**Table of outward shift of the neighbours, density of states near the Fermi level and maximum shift of a host atom for point defects in crystals that contain aluminium**

Calculations with r2SCAN+rVV10 in the unnamed plane-wave code yield the outward shift of the neighbours, density of states near the Fermi level and maximum shift of a host atom for 14 point defects in crystals that contain aluminium. These values make up the table.

\begin{tabular}{lrrrrr}
\hline
crystal & crystal structure & defect & mean outward shift of neighbours (Å) & DOS within 0.4 eV of the Fermi level (states/eV per atom) & max. shift of a host atom (Å) \\
\hline
AlFe3 & Fm-3m & Fe vacancy (next to 8 Fe), cell of 31 atoms & -0.2 & 0.7 & 0.16 \\
TiAl2NiCu4 & Pmmm & Ni-on-Al antisite (next to 2 Al, 8 Cu and 2 Ti), cell of 32 atoms & 0.0 & 0.6 & 0.12 \\
Al4CoIr2 & R-3m & Al vacancy (11-fold site), cell of 27 atoms & 0.0 & 0.5 & 0.10 \\
TiV3Al2C2 & P3m1 & Al-on-Ti antisite, cell of 32 atoms & 0.0 & 0.5 & 0.01 \\
Ti2Al2NiCu2Ir & P-4m2 & Al-on-Ir antisite, cell of 32 atoms & 0.1 & 0.5 & 0.07 \\
TiNbAl6 & C2/m & Al vacancy (next to 8 Al, 1 Nb and 3 Ti), cell of 23 atoms & 0.0 & 0.4 & 0.10 \\
Sc2AlSi2 & P4/mbm & Si vacancy, cell of 29 atoms & 0.0 & 0.4 & 0.10 \\
Al5NiCu & R3m & Ni-on-Cu antisite, cell of 28 atoms & 0.0 & 0.4 & 0.05 \\
TiAl6Mo & C2/m & Al vacancy (next to 8 Al, 2 Mo and 2 Ti), cell of 23 atoms & 0.0 & 0.4 & 0.10 \\
Al3GaIn2As6 & C2/m & In vacancy, cell of 35 atoms & -0.1 & 0.3 & 0.60 \\
CaAl8Au4Si & P4mm & Au vacancy (site 1 of 4), cell of 27 atoms & -0.1 & 0.3 & 0.14 \\
Al3NiPt & Cm & Pt vacancy, −0.5\% biaxial strain in the (11-20) plane, cell of 29 atoms & 0.0 & 0.3 & 0.13 \\
Al2NiRu & Heusler & Ru-on-Ni antisite, cell of 32 atoms & 0.0 & 0.2 & 0.04 \\
Al5Mo & R-3c & Al vacancy (next to 9 Al and 3 Mo), cell of 47 atoms & 0.0 & 0.2 & 0.12 \\
\hline
\end{tabular}

The maximum shift of a host atom ranges from 0.01 Å for the Al-on-Ti antisite in TiV3Al2C2 to 0.60 Å for the In vacancy in Al3GaIn2As6. As a rule, a larger maximum shift of a host atom goes with a smaller outward shift of the neighbours, though the rule need not hold for every pair. The tendency does not hold for the Al-on-Ir antisite in Ti2Al2NiCu2Ir and the Al-on-Ti antisite in TiV3Al2C2. Although the maximum shift of a host atom is larger for the Al-on-Ir antisite in Ti2Al2NiCu2Ir, at 0.07 Å compared with 0.01 Å, its outward shift of the neighbours of 0.1 Å is larger than the 0.0 Å of the Al-on-Ti antisite in TiV3Al2C2.